## Table of crystals of space group P4/mmm with their entropy at 298 K and bulk modulus

This covers 13 crystals of space group P4/mmm. The entropy at 298 K and bulk modulus in the table were all obtained from PET-OMAD-S calculations in UPET.

| crystal | entropy at 298 K (J/(K·mol of atoms)) | bulk modulus (GPa) |
|---|---|---|
| Rb2IBr | 58.2 | 12.35 |
| RbKBr2 | 52.1 | 14.35 |
| SrAg | 50.7 | 30.88 |
| Cd3SnTe4 | 50.7 | 48.98 |
| SrCa2SbN | 33.6 | 55.47 |
| La2PS | 35.7 | 76.40 |
| CaCdO2 | 24.9 | 122.78 |
| AgAu | 44.2 | 134.58 |
| Ga2CoRu | 30.4 | 191.13 |
| ZnAlRh2 | 28.3 | 191.45 |
| NbCo2Rh | 28.7 | 227.25 |
| TaPt | 38.3 | 236.00 |
| ZrNbC2 | 17.2 | 247.94 |

Crystals with a higher bulk modulus mostly have a lower entropy at 298 K, though not in every case. TaPt doesn't fit that tendency. Its bulk modulus is higher than that of CaCdO2 (236.00 GPa against 122.78 GPa), yet its entropy at 298 K is higher (38.3 J/(K·mol of atoms) against 24.9 J/(K·mol of atoms)).

AgAu and SrCa2SbN are another exception: AgAu has the higher bulk modulus (134.58 GPa against 55.47 GPa), but its entropy at 298 K is higher (44.2 J/(K·mol of atoms) against 33.6 J/(K·mol of atoms)). Of all the crystals listed, ZrNbC2 has the highest bulk modulus and Rb2IBr the lowest bulk modulus: 247.94 GPa and 12.35 GPa, respectively.